### Calculation record: change in volume per atom, distance to the site's neighbours and maximum gap near the Fermi level of fluorine-doped crystals

The table lists the calculated change in volume per atom, distance to the site's neighbours and maximum gap near the Fermi level of 6 fluorine-doped crystals. All values were obtained with rev-vdW-DF2 in VASP.

```
crystal  crystal structure                     defect  change in volume (%)  mean distance to neighbours (Å)  max. gap near the Fermi level (eV)
C                     R-3m  F-doped, cell of 32 atoms                   4.2                             1.98                               0.280
Sn2H2S                C2/m  F-doped, cell of 30 atoms                  −2.0                             3.02                               0.425
GeSnO2              P4/nmm  F-doped, cell of 32 atoms                  −1.6                             2.34                               0.641
ZnPbS2                 R3m  F-doped, cell of 28 atoms                  −1.3                             2.27                               0.910
Mg2H2O3              P-3m1  F-doped, cell of 28 atoms                  24.7                             2.28                               2.928
AlClO                 Pmmn  F-doped, cell of 24 atoms                   3.0                             2.25                               3.014
```

Crystals with a larger change in volume per atom tend to have a smaller distance to the site's neighbours. The tendency does not hold for F-doped Mg2H2O3 compared with F-doped AlClO. Although the change in volume per atom of F-doped Mg2H2O3 is larger, at 24.7 % against 3.0 %, its distance to the site's neighbours of 2.28 Å is larger than the 2.25 Å of F-doped AlClO. The distance to the site's neighbours ranges from 1.98 Å for F-doped C to 3.02 Å for F-doped Sn2H2S.